# Calculated values: distance to the site's neighbours and change in volume per atom of point defects in crystals that contain niobium

Listed below are the distance to the site's neighbours and change in volume per atom of 12 point defects in crystals that contain niobium. All values were calculated with GFN1-xTB in tblite.

```json
[
  {"crystal": "NbWMo2Se8", "crystal structure": "P3m1", "defect": "16.7% Al", "mean distance to neighbours (Å)": 2.5394, "change in volume (%)": 1.34},
  {"crystal": "NbW3S8", "crystal structure": "Pmm2", "defect": "Te-doped, cell of 24 atoms", "mean distance to neighbours (Å)": 2.7408, "change in volume (%)": 1.18},
  {"crystal": "Nb", "crystal structure": "bcc", "defect": "Zr-doped, cell of 32 atoms", "mean distance to neighbours (Å)": 3.0141, "change in volume (%)": 0.97},
  {"crystal": "NbMoS4", "crystal structure": "P-6m2", "defect": "Sc-doped, cell of 24 atoms", "mean distance to neighbours (Å)": 2.4764, "change in volume (%)": 0.28},
  {"crystal": "NbWMo2S8", "crystal structure": "P-6m2", "defect": "Sc-doped, cell of 48 atoms", "mean distance to neighbours (Å)": 2.4457, "change in volume (%)": 0.17},
  {"crystal": "NbSi3C4", "crystal structure": "P3m1", "defect": "Ta-doped, cell of 32 atoms", "mean distance to neighbours (Å)": 2.1424, "change in volume (%)": -0.05},
  {"crystal": "Nb3S4", "crystal structure": "P6_3/m", "defect": "Sb-doped, cell of 28 atoms", "mean distance to neighbours (Å)": 2.7381, "change in volume (%)": -0.16},
  {"crystal": "TiNbS4", "crystal structure": "Cmmm", "defect": "P-doped, cell of 24 atoms", "mean distance to neighbours (Å)": 2.4184, "change in volume (%)": -0.32},
  {"crystal": "NbMo3Se8", "crystal structure": "Imm2", "defect": "W-doped, cell of 24 atoms", "mean distance to neighbours (Å)": 2.5257, "change in volume (%)": -0.89},
  {"crystal": "NbW2MoS8", "crystal structure": "P-6m2", "defect": "P-doped, cell of 36 atoms", "mean distance to neighbours (Å)": 2.5259, "change in volume (%)": -1.53},
  {"crystal": "NbMo3Se4S4", "crystal structure": "P3m1", "defect": "As-doped, cell of 36 atoms", "mean distance to neighbours (Å)": 2.6099, "change in volume (%)": -1.69},
  {"crystal": "NbMo3S8", "crystal structure": "P-6m2", "defect": "12.5% P", "mean distance to neighbours (Å)": 2.5468, "change in volume (%)": -2.67}
]
```

In this set, the distance to the site's neighbours does not follow the change in volume per atom in any clear way. In the table, the largest change in volume per atom belongs to NbWMo2Se8 with 16.7% Al (1.34 %) and the smallest change in volume per atom to NbMo3S8 with 12.5% P (-2.67 %).